**Ionisation energy and minimum direct gap for single layers that contain nitrogen**

For 12 single layers that contain nitrogen, the table lists ionisation energy and minimum direct gap as calculated at the rev-vdW-DF2 level in Quantum ESPRESSO 7.5.

| crystal | ionisation energy (eV) | minimum direct gap (eV) |
|---|---|---|
| BN | 5.979 | 4.731 |
| SnH4N2F2 | 6.231 | 3.484 |
| InB2N3 | 5.421 | 3.011 |
| LiH2NO3 | 6.393 | 2.600 |
| AlPN2 | 6.139 | 2.306 |
| ZrNCl | 6.871 | 2.116 |
| AsN | 5.269 | 1.862 |
| Ge2NCl | 5.777 | 1.241 |
| Ge2BrN | 5.605 | 1.229 |
| Ge2IN | 5.309 | 0.999 |
| FeTe2C2N2 | 4.621 | 0.972 |
| B3P2N | 4.540 | 0.920 |

The minimum direct gap is largest for BN and smallest for B3P2N. Crystals with a higher ionisation energy mostly have a larger minimum direct gap as well. The tendency does not hold for ZrNCl and BN. Although ZrNCl has the higher ionisation energy, 6.871 eV compared with 5.979 eV, its minimum direct gap of 2.116 eV is smaller than the 4.731 eV of BN. Taking only the 3 crystals that contain germanium, the mean minimum direct gap is 1.156 eV, compared with 2.445 eV for all other entries.